The table lists the work function and density of states near the Fermi level of 6 films that contain oxygen, calculated with PBE in CP2K. These calculations use structures that had already been relaxed with LDA.

| crystal | crystal structure | film | work function (eV) | DOS within 0.2 eV of the Fermi level (states/eV per atom) |
|---|---|---|---|---|
| TiWO4(100) | I-4m2 | 3.9 Å | 3.957 | 0.493 |
| CoHgPd2O4(100) | C2/m | 11.8 Å | 3.760 | 0.518 |
| VWO4(010) | Cmmm | 13.5 Å | 5.460 | 0.580 |
| Ti2O3(0001) | R-3c | 4.6 Å | 3.215 | 0.603 |
| Li3AlMo2O6(100) | C2/m | 4.5 Å | 3.881 | 0.705 |
| Mo2P2O(0001) | R-3m | 6.2 Å | 4.790 | 0.920 |

The largest work function belongs to VWO4(010), at 5.460 eV. The smallest work function belongs to Ti2O3(0001), at 3.215 eV. Sorting the crystals by work function leaves the density of states near the Fermi level without any clear order, so the two appear unrelated in this set. TiWO4(100) and Li3AlMo2O6(100) have nearly the same work function (3.957 eV and 3.881 eV), but clearly different values of density of states near the Fermi level: 0.493 states/eV per atom and 0.705 states/eV per atom.